### Table of minimum direct gaps for crystals of space group Pm that contain phosphorus

For 7 crystals of space group Pm that contain phosphorus, the table gives minimum direct gaps as calculated with PBEsol in ABINIT. Unlike the other columns, the mean atomic mass comes from the formula alone.

```json
[
  {"crystal": "Al3GaAs2P2", "mean atomic mass (u)": 45.3, "minimum direct gap (eV)": 1.328},
  {"crystal": "YAlGa2P4", "mean atomic mass (u)": 47.4, "minimum direct gap (eV)": 1.078},
  {"crystal": "AlGa4In3P8", "mean atomic mass (u)": 56.1, "minimum direct gap (eV)": 0.987},
  {"crystal": "Al2GaInSbAsP2", "mean atomic mass (u)": 62.1, "minimum direct gap (eV)": 0.234},
  {"crystal": "Al3Ga2InP6", "mean atomic mass (u)": 43.4, "minimum direct gap (eV)": 1.398},
  {"crystal": "AlGa5P6", "mean atomic mass (u)": 46.8, "minimum direct gap (eV)": 1.491},
  {"crystal": "Al2B2PN3", "mean atomic mass (u)": 18.6, "minimum direct gap (eV)": 1.542}
]
```

A higher mean atomic mass tends to go with a smaller minimum direct gap. Compare AlGa5P6 with Al3GaAs2P2: mean atomic mass 46.8 u against 45.3 u, minimum direct gap 1.491 eV against 1.328 eV. The mean atomic mass of AlGa5P6 is higher, and still its minimum direct gap is larger. For the 3 crystals that contain indium, the mean minimum direct gap is 0.873 eV. For the rest it is 1.360 eV. Of all entries, Al2B2PN3 has the largest minimum direct gap (1.542 eV) and Al2GaInSbAsP2 the smallest (0.234 eV).